A look at formation energy, maximum zone-centre phonon frequency without LO shift, volume per atom and minimum optical phonon frequency in crystals of three elements

Here are 10 crystals of three elements with their formation energy, maximum zone-centre phonon frequency without LO shift, volume per atom and minimum optical phonon frequency. Every value comes from a PBEsol calculation run in the unnamed code.

| crystal | formation energy (eV/atom) | max. phonon at Γ, no LO shift (cm⁻¹) | volume per atom (Å³) | min. optical phonon at Γ (cm⁻¹) |
|---|---|---|---|---|
| LaNbO4 (C2/m) | -3.0784 | 797.6 | 16.52 | -120 |
| Sn3SeS2 (Immm) | -0.4586 | 194.8 | 24.52 | -33 |
| AgAuSn8 (C222) | -0.0728 | 147.9 | 24.93 | 25 |
| TaNbRu2 (P4mm) | -0.2521 | 219.2 | 15.57 | 27 |
| ZnHg2Te3 (C2) | -0.1612 | 196.9 | 28.42 | 27 |
| Al4SbP3 (R3m) | -0.4044 | 437.5 | 22.40 | 52 |
| InBP2 (R3m) | 0.1398 | 719.5 | 17.86 | 82 |
| NiCu2Bi (Heusler) | 0.3127 | 161.4 | 14.88 | 85 |
| Hf2TiC3 (Cmmm) | -0.9272 | 674.1 | 11.52 | 140 |
| VCrB4 (Pmma) | -0.5875 | 962.9 | 7.56 | 157 |

A higher minimum optical phonon frequency mostly comes with a smaller volume per atom. Not every crystal fits. ZnHg2Te3 has a minimum optical phonon frequency of 27 cm⁻¹ and LaNbO4 one of -120 cm⁻¹, so the minimum optical phonon frequency of ZnHg2Te3 is higher. Yet the volume per atom of ZnHg2Te3 is larger: 28.42 Å³ against 16.52 Å³.

The same thing happens with InBP2 and TaNbRu2. With 82 cm⁻¹, InBP2 has the higher minimum optical phonon frequency of the two (TaNbRu2 has 27 cm⁻¹), and still its volume per atom is larger, at 17.86 Å³ against 15.57 Å³ for TaNbRu2. No crystal in the table exceeds the minimum optical phonon frequency of VCrB4, at 157 cm⁻¹, and none falls below that of LaNbO4, at -120 cm⁻¹.

Imaginary phonon frequencies are written as negative values in the table below. Any such value is a sign that the structure cannot stay stable in this form.